Calculated values of band gap and shear modulus are given for 7 crystals of 5 elements. All calculations were carried out in VASP at the PBEsol level.

| crystal | structure | band gap (eV) | shear modulus (GPa) |
|---|---|---|---|
| ZrSiGeSnO8 | I-4m2 | 2.9 | 86 |
| KBaNbPbO6 | F-43m | 1.4 | 82 |
| Zn3Al3AsP2S3 | Cm | 1.7 | 39 |
| Li2HgSiTe3S | Cm | 0.7 | 12 |
| Mg2ZnHgTe3S | Pmm2 | 0.5 | 15 |
| Ga2AgAsSeS | C222_1 | 0.0 | 25 |
| Sr2Cu2SeSF2 | P4mm | 1.5 | 35 |

In general, a higher shear modulus goes with a larger band gap in this table, although the relation does not hold for every pair. Against this tendency, the band gap of Ga2AgAsSeS (0.0 eV) is smaller than that of Li2HgSiTe3S (0.7 eV), even though the shear modulus of Ga2AgAsSeS (25 GPa) is higher than that of Li2HgSiTe3S (12 GPa). At the upper end of the range of band gap lies ZrSiGeSnO8 with 2.9 eV. At the lower end lies Ga2AgAsSeS with 0.0 eV.

These calculations give no indication of whether every crystal listed can be made. Some of the crystals exist only on paper.